We collect here the net spin moment per atom, mean nearest-neighbour distance and density of 14 crystals of space group Pmm2. Each value was computed with PBE using GPAW 26.7.0.

| crystal | net moment per atom (μB) | mean nearest-neighbour distance (Å) | density (g/cm³) |
|---|---|---|---|
| Mn4TeSe3 | 0.0 | 2.67 | 6.0 |
| Ta3Cr3Ga2 | 0.0 | 2.46 | 11.5 |
| Nb3Cr3Ga2 | 0.1 | 2.46 | 8.0 |
| Ti3Al3Ru2 | 0.1 | 2.63 | 5.9 |
| LaCoSO2 | 0.1 | 2.10 | 5.7 |
| KTiSO | 0.2 | 2.23 | 2.5 |
| KTiSeO | 0.2 | 2.27 | 3.1 |
| KTiTeO | 0.3 | 2.35 | 3.5 |
| ZrCrS2 | 0.5 | 2.52 | 5.4 |
| CoNiCuPd | 0.7 | 2.52 | 9.6 |
| NaLiMn2S4 | 1.0 | 2.46 | 3.2 |
| Co2NiAg | 1.0 | 2.51 | 9.3 |
| Fe3Pd5 | 1.3 | 2.65 | 10.1 |
| FeCoPd2 | 1.4 | 2.63 | 10.0 |

Crystals that contain palladium number 3 in this table. Their mean net spin moment per atom is 1.1 μB, compared with 0.3 μB for the others. Within this table, the net spin moment per atom and the mean nearest-neighbour distance show no evident correlation.